Below are band gaps of 8 crystals with the rutile structure. We calculated them with FLEUR at the LDA level. Before these calculations, all structures had been relaxed with PBE. The mean atomic mass is not a calculated result. It follows from the formula.

| crystal | mean atomic mass (u) | band gap (eV) |
|---|---|---|
| WO2 | 72 | 0.00 |
| IrO2 | 75 | 0.00 |
| TiO2 | 27 | 1.76 |
| CdF2 | 50 | 2.59 |
| ZrO2 | 41 | 3.47 |
| HfO2 | 70 | 3.68 |
| SiO2 | 20 | 5.08 |
| MgF2 | 21 | 6.46 |

On the whole, the band gap is smaller in crystals whose mean atomic mass is higher. Compare HfO2 (mean atomic mass 70 u, band gap 3.68 eV) with TiO2 (mean atomic mass 27 u, band gap 1.76 eV). Here the crystal with the higher mean atomic mass has the larger band gap.